The table below lists the band gap and effective hole mass of 6 crystals of space group Cmm2 that contain oxygen, all calculated with mBJ in VASP. Structural relaxation had been carried out with PBE before the properties were calculated.

```
crystal     band gap (eV)  hole mass (mₑ)
Zr2HfSiO8             3.8           2.721
ZrHf2Pb3O9            3.3           0.737
Zr2SiGeO8             3.9           2.529
Zr2TiSiO8             3.1           2.829
SiGeSn2O8             2.9           1.914
Hf2SiSnO8             4.3           2.463
```

Here the band gap varies without any evident dependence on the effective hole mass. Separating the table into the 3 crystals that contain hafnium and the rest gives mean values of the band gap of 3.8 eV and 3.3 eV respectively.